**Calculated band gap, ionisation energy and electron affinity of films that contain oxygen**

Using SIESTA at the LDA level, we obtain the band gap, ionisation energy and electron affinity of 9 films that contain oxygen, listed in the table. A relaxation with PBEsol precedes these calculations and fixes the structures.

| crystal | crystal structure | film | band gap (eV) | ionisation energy (eV) | electron affinity (eV) |
|---|---|---|---|---|---|
| SiGeO4(010) | Cmmm | 6.1 Å | 2.413 | 8.257 | 5.84 |
| MgV2O6(110) | C2/m | 9.8 Å | 2.426 | 7.625 | 5.20 |
| MgGeO3(001) | C2/m | 6.2 Å | 2.813 | 7.230 | 4.42 |
| TaNO(110) | C2/m | 7.4 Å | 2.319 | 6.646 | 4.33 |
| Mg3Zn2O5(100) | C2/m | 17.3 Å | 0.315 | 4.251 | 3.94 |
| SiO2(110) | C222_1 | 4.4 Å | 5.588 | 8.703 | 3.12 |
| YAlO3(100) | Pnma | 8.0 Å | 3.486 | 6.572 | 3.09 |
| ZrO2(100) | P4_2/nmc | 5.4 Å | 2.522 | 4.920 | 2.40 |
| HfO2(010) | P2_1/c | 10.3 Å | 2.198 | 3.787 | 1.59 |

In most cases a larger electron affinity comes with a higher ionisation energy. A comparison of MgGeO3(001) and SiO2(110) runs against this tendency. MgGeO3(001) has the larger electron affinity of the two (4.42 eV against 3.12 eV), while its ionisation energy (7.230 eV) is lower than that of SiO2(110) (8.703 eV).